Results for crystals of three elements: density, elastic constant C11 and volume per atom

Calculations with SevenNet-0, performed in SevenNet, provide the density, elastic constant C11 and volume per atom of the 10 crystals of three elements tabulated below.

\begin{tabular}{lrrrr}
\hline
crystal & structure & density (g/cm³) & C11 (GPa) & volume per atom (Å³) \\
\hline
ZnNiTe2 & P-3m1 & 7.59 & 80 & 20.757 \\
In2CuAg & P3m1 & 8.08 & 52 & 20.607 \\
InAuPd & P6\_3/mmc & 12.74 & 116 & 18.166 \\
AlCuRh & half-Heusler & 6.96 & 143 & 15.376 \\
CuRh2Mo2 & I4mm & 10.52 & 349 & 14.566 \\
AlCu2Ag & F-43m & 7.80 & 109 & 13.941 \\
TiNiCu2 & F-43m & 7.66 & 141 & 12.658 \\
GaCo3Cu4 & P3m1 & 8.62 & 194 & 12.060 \\
CaTiO3 & cubic perovskite & 3.84 & 322 & 11.762 \\
TaCrC2 & R-3m & 10.63 & 404 & 10.031 \\
\hline
\end{tabular}

In general, the elastic constant C11 is lower where the volume per atom is larger. A counterexample is provided by AlCuRh and AlCu2Ag. The former has the larger volume per atom, 15.376 Å³ as opposed to 13.941 Å³, but the higher elastic constant C11, 143 GPa as opposed to 109 GPa. Among the entries, TaCrC2 has the highest elastic constant C11, at 404 GPa, and In2CuAg has the lowest elastic constant C11, at 52 GPa.